## Table of Young's modulus, Poisson's ratio and Debye temperature for crystals that contain copper

The table holds the Young's modulus, Poisson's ratio and Debye temperature of 13 crystals that contain copper. All values are my own calculations with PET-OMAD-S, run in UPET 0.3.1.

| crystal | Young's modulus (GPa) | Poisson's ratio | elastic Debye temperature (K) |
|---|---|---|---|
| In7Cu2Ag2Au (P2) | 27 | 0.4367 | 125.7 |
| CuAg3I4 (P-43m) | 20 | 0.4075 | 118.2 |
| Cd8Cu3Pt (Pm-3m) | 43 | 0.4056 | 162.4 |
| CuIr (P-1) | 143 | 0.3897 | 256.0 |
| InCuO2 (P6_3/mmc) | 88 | 0.3897 | 312.4 |
| Al8Cu3Ir (C222) | 76 | 0.3882 | 303.8 |
| Al2GaCu3S6 (C2/m) | 56 | 0.3810 | 293.0 |
| CuAg3Ge2S6 (P1) | 47 | 0.3785 | 229.2 |
| Zn2BeCu3 (P-3m1) | 95 | 0.3783 | 310.6 |
| Cu5AuSn2 (Amm2) | 87 | 0.3699 | 237.2 |
| ScCuTe2 (R-3m) | 62 | 0.3431 | 220.1 |
| Na2Co4CuAgO8 (P-1) | 124 | 0.3422 | 427.2 |
| Ti2CuRu (P4mm) | 184 | 0.3061 | 417.1 |

In this set the Debye temperature is lowest for CuAg3I4 (118.2 K) and highest for Na2Co4CuAgO8 (427.2 K). Crystals with a higher Debye temperature mostly have a higher Young's modulus as well, though not without exceptions.

Compare InCuO2 with CuIr: the first has the higher Debye temperature (312.4 K against 256.0 K) and still the lower Young's modulus (88 GPa against 143 GPa). Al2GaCu3S6 and Cu5AuSn2 are another exception: Al2GaCu3S6 has the higher Debye temperature (293.0 K against 237.2 K), yet its Young's modulus is lower (56 GPa against 87 GPa).